# The net spin moment per atom and maximum atomic orbital moment of crystals of three elements

The entries of the following table give the net spin moment per atom and maximum atomic orbital moment of 6 crystals of three elements, as computed with rVV10+SOC in VASP. The crystal structures were not relaxed with the method used for the properties but, in a preceding step, with rVV10. Unlike the other columns, the mean atomic mass does not come from the calculations. It is fixed by the formula of each crystal.

```
crystal,structure,net moment per atom (μB),max. orbital moment of an atom (μB),mean atomic mass (u)
HfVSe4,P-3m1,0.18,0.02,91
CrGa2S4,P-3m1,0.49,0.02,46
Ga2CoS4,P-3m1,0.14,0.04,47
HfVS4,P-3m1,0.17,0.01,60
MnGa2S4,P-3m1,0.70,0.00,46
VPt2S6,C2/m,0.11,0.04,70
```

In these crystals, a larger net spin moment per atom generally goes along with a smaller maximum atomic orbital moment. The trend does not hold for every pair. For CrGa2S4 the net spin moment per atom is 0.49 μB, larger than the 0.17 μB of HfVS4, but the maximum atomic orbital moment of CrGa2S4 is 0.02 μB, which is larger than the 0.01 μB found for HfVS4.